### Results for sheets that contain tungsten: minimum direct gap, electron affinity and ionisation energy

For 9 sheets that contain tungsten, the minimum direct gap, electron affinity and ionisation energy were calculated with LDA in GPAW and are given below. Before these calculations, all structures were relaxed with rev-vdW-DF2.

```
crystal                             form  minimum direct gap (eV)  electron affinity (eV)  ionisation energy (eV)
WTe2       turned 180°, Te over a hollow                      1.1                    3.89                    4.97
W2Te3Se                         2 layers                      1.0                    4.09                    5.10
WTeSe                       single layer                      1.4                    3.56                    4.93
WO2                             4 layers                      1.6                    5.34                    6.44
WSe2                            2 layers                      1.6                    3.96                    5.29
WMoTe4                          3 layers                      0.9                    4.11                    4.99
WMoS4                       single layer                      1.8                    4.32                    6.07
WMoTe2Se2                   single layer                      1.3                    3.82                    5.08
WS2                             3 layers                      1.8                    4.29                    5.46
```

Crystals with a larger electron affinity tend to have a higher ionisation energy as well. The trend does not hold for WMoTe4 compared with WSe2. With an electron affinity of 4.11 eV against 3.96 eV, WMoTe4 still has the lower ionisation energy, 4.99 eV against 5.29 eV.